Calculated lattice parameters a of crystals of space group Pm-3n

Using VASP at the MS2 level, the lattice parameters a were worked out for 9 crystals of space group Pm-3n, as the table shows. The column of mean atomic masses derived from the formulas, not from the calculations.

```
crystal  mean atomic mass (u)  a (Å)
Ta3Pt                   184.5   5.13
Ta3Sb                   166.2   5.24
Ta3Sn                   165.4   5.26
Ta3Pd                   162.3   5.13
Ta3Rh                   161.4   5.11
V3Pb                     90.0   4.97
V3Sn                     67.9   4.93
V3Ge                     56.4   4.72
V3Ga                     55.6   4.74
```

The lattice parameter a ranged from 4.72 Å for V3Ge to 5.26 Å for Ta3Sn. Crystals with a larger lattice parameter a mostly had a higher mean atomic mass as well. Not every pair followed this tendency. Ta3Sn had the larger lattice parameter a (5.26 Å against 5.13 Å for Ta3Pt), yet its mean atomic mass was lower: 165.4 u against 184.5 u. Where only one element changed, moving down its group, the lattice parameter a went up steadily: V3Ge 4.72 Å, V3Sn 4.93 Å, V3Pb 4.97 Å.